Defect formation energy and outward shift of the neighbours for point defects in crystals that contain germanium: calculated values

Here we have 7 point defects in crystals that contain germanium. Their defect formation energy and outward shift of the neighbours were computed with PBE, using CP2K 2026.2.

| crystal | crystal structure | defect | defect formation energy (eV) | mean outward shift of neighbours (Å) |
|---|---|---|---|---|
| Ti4Si3Ge | Fmmm | Ti vacancy (site 2 of 2), cell of 31 atoms | 1.7 | -0.03 |
| Si3GeO8 | C2 | Ge-on-Si antisite (site 2 of 2), cell of 24 atoms | 3.9 | 0.12 |
| Si5Ge2 | R-3m | Ge vacancy (next to 1 Ge and 3 Si), cell of 41 atoms | 3.4 | -0.34 |
| GeSn3O8 | P2/m | Ge-on-Sn antisite (site 1 of 2), cell of 24 atoms | 0.2 | -0.11 |
| SiGe | Cm | Ge vacancy (site 1 of 5), cell of 29 atoms | 2.9 | -0.26 |
| GeTe | R3m | Ge-on-Te antisite, cell of 32 atoms | 1.9 | -0.25 |
| Si4Ge3Sn | Pm | Si vacancy (site 3 of 4), +0.75% biaxial strain in the (100) plane, cell of 31 atoms | 1.0 | -0.52 |

Of all entries, the Ge-on-Si antisite in Si3GeO8 has the largest outward shift of the neighbours, at 0.12 Å, and the Si vacancy in Si4Ge3Sn the smallest, at -0.52 Å. In this table, the defect formation energy and the outward shift of the neighbours show no clear relation to each other.